**Point defects in crystals that contain tin: calculated distance to the site's neighbours and change in volume per atom**

Calculated values of the distance to the site's neighbours and change in volume per atom are reported here for 9 point defects in crystals that contain tin. All calculations were carried out in CP2K at the LDA level.

| crystal | crystal structure | defect | mean distance to neighbours (Å) | change in volume (%) |
|---|---|---|---|---|
| Cd2Sn2Sb3P | C2 | 25% Bi | 2.97 | 1.00 |
| GeSn4Se5S5 | P3m1 | 25% Bi | 2.81 | 0.96 |
| Si3Ge2Sn | P3m1 | 16.7% Pb | 2.56 | 0.30 |
| Si2Ge3Sn | I-4m2 | In-doped, cell of 30 atoms | 2.55 | 0.08 |
| Si3Ge3Sn2 | R3m | 16.7% Ga | 2.55 | -0.09 |
| SnS2 | CdI2 type | Al-doped, −1.2% biaxial strain in the (0001) plane, cell of 27 atoms | 2.44 | -3.66 |
| Si3Ge4Sn | Pmm2 | Al-doped, cell of 32 atoms | 2.42 | 0.64 |
| Si2GeSn | Pmm2 | 6.25% B, +1.5% biaxial strain in the (001) plane | 2.14 | -1.32 |
| Si7SnC8 | R3m | 14.3% Ga | 1.98 | 2.32 |

The smallest distance to the site's neighbours was calculated for Si7SnC8 with 14.3% Ga and the largest for Cd2Sn2Sb3P with 25% Bi, with values of 1.98 Å and 2.97 Å respectively. No consistent trend of the distance to the site's neighbours with the change in volume per atom could be identified in the table. For the 6 entries that contain silicon, the mean distance to the site's neighbours comes to 2.37 Å. The other entries give a mean of 2.74 Å.